PBEsol calculations in VASP 6.6.1 supplied the formation energy and net spin moment per atom of the 12 crystals of four elements in the following table. Mean atomic masses were obtained from the formulae rather than computed.

```
crystal     structure  formation energy (eV/atom)  mean atomic mass (u)  net moment per atom (μB)
TiCrCN         P4/mmm                     −0.8494                    31                       0.3
NaFeAs2O6          R3                     −1.3214                    32                       0.5
Co2WGeO7           Cm                     −1.4311                    44                       0.5
TiFe2BiO6        C2/m                     −1.4515                    46                       0.4
NbCrRu2N4        P3m1                     −0.1983                    50                       0.2
CrFeAsP          P3m1                     −0.3340                    53                       0.6
NaMnFeAs2        Cmme                     −0.2483                    57                       0.6
Ba4TiRuO8        Cmmm                     −2.6647                    59                       0.1
Mn4AlPd2Bi         Cm                      0.0606                    84                       1.7
Pr3BePTe4       P-43m                     −0.8165                   108                       0.7
InFe3CoIr3       Pmmm                      0.0972                   115                       1.6
GdYPt2Bi2         R3m                     −1.0472                   176                       1.2
```

The largest net spin moment per atom belongs to Mn4AlPd2Bi (1.7 μB) and the smallest to Ba4TiRuO8 (0.1 μB). On the whole, the mean atomic mass is higher where the net spin moment per atom is larger. A departure from this is found for NaFeAs2O6 and Ba4TiRuO8. Although the net spin moment per atom of NaFeAs2O6 is larger (0.5 μB versus 0.1 μB), its mean atomic mass is lower (32 u versus 59 u). The 3 crystals that contain titanium have a mean net spin moment per atom of 0.3 μB, the remainder one of 0.8 μB.